### Table of change in volume per atom and distance to the site's neighbours for point defects in crystals that contain silicon

Calculations with SevenNet-l3i5 in SevenNet were carried out for 12 point defects in crystals that contain silicon, and the resulting change in volume per atom and distance to the site's neighbours are collected in the table.

```
crystal      crystal structure                                                               defect  change in volume (%)  mean distance to neighbours (Å)
TiTaSi4                   F222                                           Ga-doped, cell of 36 atoms                   0.5                             2.87
TiSi                      Pnma                                                               25% Sb                   9.6                             2.75
PdPt3Si2Ge2                 Pm                                           Al-doped, cell of 32 atoms                   0.1                             2.68
Co3PdSi4                    R3                                                             6.25% Ga                   0.8                             2.66
SiGe                      Imm2  Bi-doped, −1.2% biaxial strain in the (110) plane, cell of 32 atoms                   1.4                             2.66
MnCo2Si                Heusler                                           Hg-doped, cell of 32 atoms                   2.5                             2.60
Si3Sn                     P3m1                                           Ga-doped, cell of 36 atoms                  −1.2                             2.44
VCoSi             half-Heusler                                                               25% Ti                   1.5                             2.40
Si                    P6_3/mmc                                            P-doped, cell of 36 atoms                  −0.1                             2.39
Ni7Si4                   P-6m2                                           Pt-doped, cell of 33 atoms                   1.9                             2.34
SiN2                      Pa-3                                           Zn-doped, cell of 48 atoms                   0.8                             2.07
Ge2SiN4                  I-42d                                           Ga-doped, cell of 28 atoms                   0.9                             1.93
```

In this set of crystals, distance to the site's neighbours and change in volume per atom do not appear to be related in any clear way. Of all entries, TiSi with 25% Sb has the largest change in volume per atom, at 9.6 %, while Ga-doped Si3Sn has the smallest change in volume per atom, at −1.2 %.